# Minimum direct gap and basal-plane lattice thermal conductivity at 300 K of crystals that contain tellurium

Using the unnamed code with r2SCAN, we obtained the minimum direct gap and basal-plane lattice thermal conductivity at 300 K of 9 crystals that contain tellurium, listed in the table below.

```
crystal             minimum direct gap (eV)  basal-plane lattice thermal conductivity at 300 K (W/(m K))
Mg2BeCd2Te5 (R3m)                     1.962                                                         3.59
Mg2Cd3Te5 (R3m)                       1.599                                                         6.00
Zn2Cd3Te5 (R3m)                       1.202                                                         4.42
Zn2TeS (R3m)                          0.783                                                        10.26
Mg2Cd2TeS3 (R3m)                      0.780                                                         6.11
Cd3HgTe4 (P3m1)                       0.570                                                         2.00
In2CuAgTe4 (I-4)                      0.437                                                         3.51
Zn3CdTe2Se2 (P3m1)                    0.430                                                         5.13
Cd3TeS2 (P3m1)                        0.333                                                         4.79
```

No crystal in the table exceeds the minimum direct gap of Mg2BeCd2Te5, and none falls below that of Cd3TeS2. Knowing the basal-plane lattice thermal conductivity at 300 K of a crystal here says little about its minimum direct gap. Crystals that contain magnesium (3 in the table) reach a mean minimum direct gap of 1.447 eV, compared with 0.626 eV for the rest. For Mg2Cd3Te5 the basal-plane lattice thermal conductivity at 300 K is 6.00 W/(m K) and the minimum direct gap 1.599 eV. For Mg2Cd2TeS3 the values are 6.11 W/(m K) and 0.780 eV, close in the first and clearly different in the second.